# Maximum atomic spin moment and formation energy of crystals of four elements

For 10 crystals of four elements I have put together the maximum atomic spin moment and formation energy below. None of these numbers are measured. They come from rVV10 calculations run in VASP. The mean atomic mass column did not need any calculation, since it comes straight from the chemical formula.

| crystal | max. spin moment of an atom (μB) | mean atomic mass (u) | formation energy (eV/atom) |
|---|---|---|---|
| Nb3Co3Si2Ge (P-6) | 0.4 | 64.92 | -0.498 |
| Re3WTe3Se5 (P3m1) | 0.5 | 126.68 | 0.022 |
| Zr2MoSnTe8 (P2/m) | 0.8 | 118.16 | -0.410 |
| V3WTe4Se4 (P3m1) | 0.9 | 96.91 | -0.359 |
| ZrHf2VSe8 (P-3m1) | 1.4 | 94.24 | -1.097 |
| NbFeSe2S2 (P-6m2) | 1.6 | 61.80 | -0.673 |
| CoCuH4O4 (P-1) | 2.7 | 19.05 | -0.893 |
| CrCoS2Br2 (Pmm2) | 2.8 | 55.81 | -0.724 |
| CrGaS2Br2 (Pmm2) | 2.9 | 57.61 | -0.849 |
| DySnPBr (R3m) | 4.3 | 98.02 | -1.151 |

The maximum atomic spin moment ranges from 0.4 μB for Nb3Co3Si2Ge up to 4.3 μB for DySnPBr. There is a tendency for a higher formation energy to go with a smaller maximum atomic spin moment. It is a tendency, not a strict rule.

Compare CrCoS2Br2 with ZrHf2VSe8: the formation energy is -0.724 eV/atom for CrCoS2Br2 and -1.097 eV/atom for ZrHf2VSe8, so CrCoS2Br2 has the higher formation energy. Even so, its maximum atomic spin moment of 2.8 μB is larger than the 1.4 μB of ZrHf2VSe8. If you separate out the 3 crystals that contain bromine, their mean maximum atomic spin moment is 3.3 μB, compared with 1.2 μB for the rest.